### Crystals of two elements and their calculated formation energy and Fermi velocity

The following table summarises the formation energy and Fermi velocity obtained so far for 15 crystals of two elements. Every value comes from a calculation with PBEsol, run in SIESTA.

| crystal | structure | formation energy (eV/atom) | mean Fermi velocity (×10⁵ m/s) |
|---|---|---|---|
| TaMo2 | CdI2 type | −0.114 | 7.690 |
| NiW2 | fluorite | 0.842 | 3.629 |
| AsTe3 | R3m | 0.111 | 8.188 |
| ZrSi | Cmcm | −1.045 | 5.030 |
| NbGe3 | I4/mmm | 0.073 | 4.897 |
| NbMo3 | P2/m | −0.074 | 7.353 |
| YAg2 | I4/mmm | −0.348 | 5.829 |
| Hf2Zn | I4/mmm | −0.208 | 3.881 |
| HfSi | Cmcm | −0.917 | 5.418 |
| FeW3 | Fm-3m | 0.167 | 3.195 |
| YTe | WC type | −1.385 | 2.744 |
| MnCo2 | CdI2 type | 0.050 | 2.861 |
| YGe | Cmcm | −0.995 | 4.815 |
| LuTe | zinc blende | −0.606 | 5.128 |
| PdSb | NiAs type | −0.385 | 8.177 |

Within this set, the formation energy does not follow the Fermi velocity in any recognisable way.